I calculated the lattice parameter c, band gap and formation energy of 9 crystals of space group I4/mcm with AM05 in SIESTA 5.4.2, and the table below lists the results. I expect these AM05 band gaps to be on the low side compared with measurements.

```
crystal,c (Å),band gap (eV),formation energy (eV/atom)
LaAlO3,7.60,3.468,-3.3504
SrSnO3,8.35,1.519,-2.3186
CaSnO3,8.23,1.885,-2.2599
SnPbO3,8.42,1.320,-1.4210
ZnSnO3,7.80,0.358,-1.2404
KInTe2,7.37,0.975,-0.7353
Li2Au,5.45,0.000,-0.3483
Cd2Au,5.44,0.000,-0.0999
AuPb2,5.73,0.000,-0.0617
```

- Of all rows, AuPb2 shows the highest formation energy, at -0.0617 eV/atom. The lowest formation energy belongs to LaAlO3, at -3.3504 eV/atom.
- Crystals with a larger band gap mostly have a lower formation energy, though not in every case.
- CaSnO3 and SrSnO3 do not fit the trend: band gap 1.885 eV against 1.519 eV, yet formation energy -2.2599 eV/atom against -2.3186 eV/atom, so the formation energy of CaSnO3 is higher.
- Taking only the 5 crystals that contain oxygen, I get a mean formation energy of -2.1181 eV/atom. The others give -0.3113 eV/atom.